## C-axis Drude plasma energies for a set of crystals of space group I4/mmm

This table contains c-axis Drude plasma energies of 13 crystals of space group I4/mmm. The values come from PBE calculations run in Quantum ESPRESSO. Mean atomic mass is given for reference and is fixed by the formula of each crystal.

```
crystal  c-axis Drude plasma energy (eV)  mean atomic mass (u)
ScAu2                               4.23                 146.3
Pt2Si                               8.87                 139.4
In                                  9.88                 114.8
TaNi2                               3.84                  99.4
Pd2Si                               8.21                  80.3
WSi2                                2.97                  80.0
HfH2                                4.03                  60.2
ScCu2                               4.18                  57.3
CsO2                                2.27                  55.0
Al2Co                               2.82                  37.6
TiAl3                               4.00                  32.2
ZrH2                                3.74                  31.1
TiH2                                3.17                  16.6
```

The highest c-axis Drude plasma energy in the table belongs to In (9.88 eV), the lowest to CsO2 (2.27 eV). C-axis Drude plasma energy and mean atomic mass tend to move together here. Crystals with a higher c-axis Drude plasma energy mostly show a higher mean atomic mass. Compared with WSi2, TiAl3 has a higher c-axis Drude plasma energy (4.00 eV against 2.97 eV) but a lower mean atomic mass (32.2 u against 80.0 u), contrary to the tendency. With almost equal c-axis Drude plasma energy values, 4.23 eV for ScAu2 and 4.18 eV for ScCu2, the two differ clearly in mean atomic mass: 146.3 u against 57.3 u. Mean c-axis Drude plasma energy: 6.68 eV for the 3 crystals that contain silicon, 4.22 eV for the remaining ones.